## Maximum gap near the Fermi level, change in volume per atom and distance to the site's neighbours of point defects in crystals that contain sulfur

The table lists the maximum gap near the Fermi level, change in volume per atom and distance to the site's neighbours of 15 point defects in crystals that contain sulfur, calculated with rev-vdW-DF2 in Quantum ESPRESSO.

| crystal | crystal structure | defect | max. gap near the Fermi level (eV) | change in volume (%) | mean distance to neighbours (Å) |
|---|---|---|---|---|---|
| Pb4Se3S | Pmm2 | 8.33% I | 0.3 | 1.6 | 3.32 |
| SnPS3 | R-3 | Tl-doped, cell of 30 atoms | 1.2 | −0.3 | 3.23 |
| Ge8Se7S | Pm | 14.3% Br | 0.4 | −1.4 | 2.94 |
| BiSBr | Pnma | Cl-doped, cell of 24 atoms | 1.8 | −0.7 | 2.92 |
| GeSb2S4 | R3m | Pb-doped, cell of 28 atoms | 0.2 | −0.2 | 2.90 |
| ZrHfS4 | C2/m | 16.7% Bi | 0.9 | 0.8 | 2.77 |
| Sc2Ge2S5 | P-3m1 | Mg-doped, cell of 36 atoms | 1.0 | −0.1 | 2.74 |
| Se5S | P1 | 10% Sb | 0.3 | 0.8 | 2.70 |
| Ge2SeS | Pmn2_1 | 12.5% Li | 0.3 | −4.8 | 2.68 |
| Hf3SeS5 | P3m1 | Zr-doped, cell of 36 atoms | 0.5 | 0.1 | 2.62 |
| MoS2 | P6_3/mmc | 6.25% Cl | 0.6 | −0.1 | 2.52 |
| Mo2SeS3 | P-6m2 | Cl-doped, cell of 36 atoms | 0.5 | −0.9 | 2.48 |
| NbInTl4S6 | Cm | 16.7% P | 0.4 | −0.8 | 2.41 |
| GeS | Pnma | 12.5% Al | 0.4 | −0.7 | 2.39 |
| BPS4 | I222 | 25% Ge, +2.4% biaxial strain in the (001) plane | 1.8 | 0.3 | 2.23 |

Knowing the distance to the site's neighbours of a crystal in this table tells little about its change in volume per atom. With a distance to the site's neighbours of 2.70 Å for Se5S with 10% Sb and 2.68 Å for Ge2SeS with 12.5% Li, the two are close, yet their changes in volume per atom differ: 0.8 % against −4.8 %. Of all entries, Pb4Se3S with 8.33% I has the largest distance to the site's neighbours (3.32 Å) and BPS4 with 25% Ge the smallest distance to the site's neighbours (2.23 Å).